# Calculated shear modulus, volume per atom, maximum zone-centre phonon frequency without LO shift and bulk modulus of crystals that contain phosphorus

This table covers 15 crystals that contain phosphorus. For each crystal it gives the shear modulus, volume per atom, maximum zone-centre phonon frequency without LO shift and bulk modulus. The values come from calculations with PET-OMat-S in UPET.

\begin{tabular}{lrrrrr}
\hline
crystal & structure & shear modulus (GPa) & volume per atom (Å³) & max. phonon at Γ, no LO shift (cm⁻¹) & bulk modulus (GPa) \\
\hline
TiNbPC & R3m & 112.3 & 13.369 & 569.88 & 192 \\
Zr2PN & R-3m & 103.7 & 15.227 & 437.44 & 177 \\
Al2GaIn2P5 & Cm & 40.4 & 22.904 & 422.76 & 71 \\
Al5In3P8 & Cm & 40.3 & 22.752 & 436.85 & 73 \\
Al6SbP5 & P3m1 & 40.1 & 22.190 & 449.42 & 73 \\
Al4SbAsP2 & Cm & 38.9 & 23.590 & 414.39 & 68 \\
Ga2InAsP2 & Imm2 & 37.7 & 23.531 & 348.15 & 64 \\
Zr4Sb5P3 & Pm & 35.8 & 22.000 & 328.39 & 76 \\
Ga2In3P5 & R3m & 35.7 & 24.198 & 353.09 & 64 \\
GaIn5As3P3 & P3m1 & 29.1 & 27.083 & 312.88 & 53 \\
Al2In3Sb3P2 & Imm2 & 25.1 & 29.725 & 344.36 & 49 \\
In3SbAsP & Imm2 & 22.7 & 30.731 & 269.03 & 46 \\
PtPb3P2 & P1 & 15.7 & 26.479 & 308.04 & 50 \\
K4BeAsP & R3m & 8.1 & 33.934 & 814.23 & 16 \\
Rb4CuPBr3 & P-6m2 & 5.3 & 42.123 & 507.28 & 14 \\
\hline
\end{tabular}

Crystals with a higher bulk modulus mostly have a higher shear modulus as well. The tendency does not hold for Zr4Sb5P3 and Al2GaIn2P5. The bulk modulus of Zr4Sb5P3 is 76 GPa, that of Al2GaIn2P5 is 71 GPa. The shear modulus of Zr4Sb5P3 is 35.8 GPa, that of Al2GaIn2P5 is 40.4 GPa, so it is lower for Zr4Sb5P3. The shear modulus ranges from 5.3 GPa for Rb4CuPBr3 to 112.3 GPa for TiNbPC.